**Crystals of three elements, with calculated Fermi velocity and density of states near the Fermi level**

Listed below are 11 crystals of three elements together with their Fermi velocity and density of states near the Fermi level. The values come from LDA calculations performed in GPAW 26.7.0. The geometries were taken from an earlier relaxation performed with r2SCAN+rVV10.

| crystal | structure | mean Fermi velocity (×10⁵ m/s) | DOS within 0.2 eV of the Fermi level (states/eV per atom) |
|---|---|---|---|
| CuSnO2 | P4mm | 3.146 | 0.458 |
| Cd2TeSe | R-3m | 4.580 | 0.387 |
| GaAuO2 | P4mm | 6.631 | 0.378 |
| ZnGeSe2 | P4mm | 5.588 | 0.247 |
| Ge2PbC | P3m1 | 6.870 | 0.481 |
| SiSnC2 | Pmm2 | 6.102 | 0.326 |
| CdPbSe2 | P4mm | 5.941 | 0.170 |
| GaCuO2 | P4mm | 5.695 | 0.319 |
| ScBN2 | P-6m2 | 1.690 | 0.460 |
| HfSiC2 | Pmm2 | 5.832 | 0.377 |
| CdGeSe2 | P4mm | 4.365 | 0.301 |

Of all entries, Ge2PbC shows the highest density of states near the Fermi level (0.481 states/eV per atom). At the other end stands CdPbSe2, with 0.170 states/eV per atom. Comparing the Fermi velocity with the density of states near the Fermi level across the table reveals no consistent pattern. Although their Fermi velocities are almost equal, at 5.941 ×10⁵ m/s and 5.832 ×10⁵ m/s, CdPbSe2 and HfSiC2 differ markedly in density of states near the Fermi level: 0.170 states/eV per atom against 0.377 states/eV per atom.